# Calculated maximum gap near the Fermi level and substitution energy for point defects in crystals that contain scandium

This table holds calculated maximum gap near the Fermi level and substitution energy for 10 point defects in crystals that contain scandium. The calculations used PBE and were run in CP2K.

```
crystal   crystal structure                             defect  max. gap near the Fermi level (eV)  substitution energy (eV)
Sc2AlN3               P-3m1          O-doped, cell of 24 atoms                                0.52                    −2.554
ScGaN2                 R-3m          O-doped, cell of 28 atoms                                1.64                    −1.982
YSc2AlN4               P2/m         Zr-doped, cell of 32 atoms                                0.26                    −0.952
ScBiTeO2               I4mm         Cd-doped, cell of 25 atoms                                0.58                     0.120
ScGa2N3              P6_3mc         As-doped, cell of 48 atoms                                0.77                     1.894
ScAlN2                 C2/m         Si-doped, cell of 24 atoms                                1.15                     1.989
Sc4In3N7               C2/m          C-doped, cell of 28 atoms                                1.24                     3.409
LiScS2                 R-3m         Sb-doped, cell of 28 atoms                                0.50                     4.007
Sc4Se3S3                  –  Pb-doped, sheet, cell of 20 atoms                                0.71                     4.197
ScBiO3                  R3c         Mn-doped, cell of 30 atoms                                1.09                     4.783
```

Of the crystals in the table, Mn-doped ScBiO3 has the highest substitution energy, at 4.783 eV, and O-doped Sc2AlN3 has the lowest substitution energy, at −2.554 eV. The substitution energy does not follow the maximum gap near the Fermi level in any clear way here. Crystals that contain nitrogen (6 of them) average 0.301 eV in substitution energy, while the others average 3.277 eV.

Defect energies are for atoms exchanged with the pure elements, and the defects are neutral.